Band gap, electron affinity and ionisation energy for a set of films with (100) faces

The table covers 8 films with (100) faces. Their band gap, electron affinity and ionisation energy were not measured but calculated, using PBE as implemented in VASP.

<table>
<tr><th>crystal</th><th>crystal structure</th><th>film</th><th>band gap (eV)</th><th>electron affinity (eV)</th><th>ionisation energy (eV)</th></tr>
<tr><td>Al2InP3(100)</td><td>Imm2</td><td>8.0 Å</td><td>1.51</td><td>4.1</td><td>5.62</td></tr>
<tr><td>HfTiO4(100)</td><td>Pmma</td><td>5.9 Å</td><td>2.29</td><td>4.2</td><td>6.52</td></tr>
<tr><td>MgF2(100)</td><td>rutile</td><td>4.7 Å</td><td>6.36</td><td>3.1</td><td>9.43</td></tr>
<tr><td>Cd4HgS5(100)</td><td>I-4m2</td><td>6.3 Å</td><td>1.44</td><td>4.3</td><td>5.78</td></tr>
<tr><td>SiGe(100)</td><td>Pnma</td><td>13.1 Å, H-capped</td><td>0.50</td><td>3.9</td><td>4.37</td></tr>
<tr><td>TiSiO4(100)</td><td>Cmmm</td><td>9.5 Å</td><td>0.66</td><td>6.8</td><td>7.45</td></tr>
<tr><td>YInN2(100)</td><td>P4/nmm</td><td>3.4 Å</td><td>0.71</td><td>3.4</td><td>4.07</td></tr>
<tr><td>Sr4As2O(100)</td><td>I4/mmm</td><td>9.7 Å</td><td>0.50</td><td>2.1</td><td>2.62</td></tr>
</table>

In most pairs of crystals, the one with the larger band gap also had the higher ionisation energy. Al2InP3(100) and TiSiO4(100) did not fit this. The band gap of Al2InP3(100) was larger (1.51 eV against 0.66 eV), but its ionisation energy, 5.62 eV, was lower than the 7.45 eV of TiSiO4(100).